For 8 crystals that contain tellurium, the density of states near the Fermi level and maximum atomic spin moment were calculated with LAK in VASP. The results are listed in the table below. All calculations used structures previously relaxed with PBE+D3(BJ).

```
crystal	structure	DOS within 0.2 eV of the Fermi level (states/eV per atom)	max. spin moment of an atom (μB)
ReWTeS3	P3m1	0.24	1.02
ReMoTeS3	P3m1	0.25	1.05
VPtTe4	P2/m	0.39	1.87
ScVTe2Se2	P-6m2	0.42	1.40
Cr4Te3Se	P4mm	0.42	0.44
Re2TeSeS2	P3m1	0.46	1.11
Fe4Te3Se	P4mm	0.60	2.80
Mn4Te3Se	P4mm	0.94	2.83
```

Sorted by density of states near the Fermi level, the crystals fall roughly into the same order by maximum atomic spin moment. A higher density of states near the Fermi level usually comes with a larger maximum atomic spin moment. The tendency does not hold for Cr4Te3Se and ReMoTeS3. The density of states near the Fermi level of Cr4Te3Se, 0.42 states/eV per atom, is higher than that of ReMoTeS3, 0.25 states/eV per atom, but its maximum atomic spin moment, 0.44 μB, is smaller than the 1.05 μB of ReMoTeS3. Of the crystals in the table, 3 contain rhenium. Their mean maximum atomic spin moment is 1.06 μB, against 1.87 μB for the remaining crystals. Mn4Te3Se has the largest maximum atomic spin moment in the table (2.83 μB). The smallest maximum atomic spin moment is found for Cr4Te3Se (0.44 μB).